Elastic constant C13, minimum direct gap, Young's modulus and elastic constant C33 of crystals of two elements, calculated values

For 8 crystals of two elements, the elastic constant C13, minimum direct gap, Young's modulus and elastic constant C33 were computed with r2SCAN+D3(BJ) in VASP. The table shows them.

<table>
<tr><th>crystal</th><th>structure</th><th>C13 (GPa)</th><th>minimum direct gap (eV)</th><th>Young's modulus (GPa)</th><th>C33 (GPa)</th></tr>
<tr><td>WS2</td><td>R3m</td><td>13.17</td><td>1.976</td><td>106.75</td><td>51</td></tr>
<tr><td>AlSb</td><td>wurtzite</td><td>27.27</td><td>1.418</td><td>80.66</td><td>123</td></tr>
<tr><td>InAs</td><td>wurtzite</td><td>31.54</td><td>0.210</td><td>73.86</td><td>118</td></tr>
<tr><td>ZrSe2</td><td>CdI2 type</td><td>8.94</td><td>1.336</td><td>58.68</td><td>39</td></tr>
<tr><td>Mg3Sb2</td><td>P-3m1</td><td>23.19</td><td>1.752</td><td>55.86</td><td>91</td></tr>
<tr><td>CdSe</td><td>P6_3/mmc</td><td>36.19</td><td>0.921</td><td>40.43</td><td>76</td></tr>
<tr><td>AuI</td><td>P4_2/ncm</td><td>12.17</td><td>2.124</td><td>18.38</td><td>25</td></tr>
<tr><td>PI3</td><td>P6_3</td><td>4.67</td><td>2.240</td><td>13.47</td><td>12</td></tr>
</table>

Of the crystals in the table, PI3 has the largest minimum direct gap, 2.240 eV, and InAs the smallest minimum direct gap, 0.210 eV. Crystals with a larger minimum direct gap mostly have a lower elastic constant C13, though not without exceptions. Not every pair follows the tendency. WS2 has a larger minimum direct gap than ZrSe2 (1.976 eV against 1.336 eV), yet its elastic constant C13 of 13.17 GPa is higher than the 8.94 GPa of ZrSe2.